This table holds calculated values of lattice parameter a and bulk modulus for 12 crystals of the CsCl type. The calculations used PBE and were run in VASP.

| crystal | a (Å) | bulk modulus (GPa) |
|---|---|---|
| MoSi | 3.047 | 212.00 |
| GaRu | 3.029 | 203.80 |
| MnCo | 2.853 | 195.51 |
| PtSi | 3.078 | 185.21 |
| GaCo | 2.882 | 177.36 |
| TiMo | 3.163 | 173.23 |
| ZnCu | 2.969 | 114.30 |
| InPd | 3.306 | 113.17 |
| CaPd | 3.540 | 55.22 |
| AgPb | 3.662 | 52.88 |
| LuMg | 3.725 | 45.14 |
| InTe | 3.881 | 37.24 |

The bulk modulus and the lattice parameter a tend to move in opposite directions. Where the bulk modulus is higher, the lattice parameter a is mostly smaller. Compare MoSi and GaCo: the bulk modulus is 212.00 GPa for MoSi and 177.36 GPa for GaCo, while the lattice parameter a is 3.047 Å and 2.882 Å. Against the tendency, the lattice parameter a of MoSi is larger.

The comparison of PtSi with ZnCu gives one more exception. With 185.21 GPa, the bulk modulus of PtSi is higher than the 114.30 GPa of ZnCu, but the lattice parameter a of PtSi is larger, 3.078 Å against 2.969 Å. InTe reaches the largest lattice parameter a in the table (3.881 Å), while MnCo has the smallest (2.853 Å).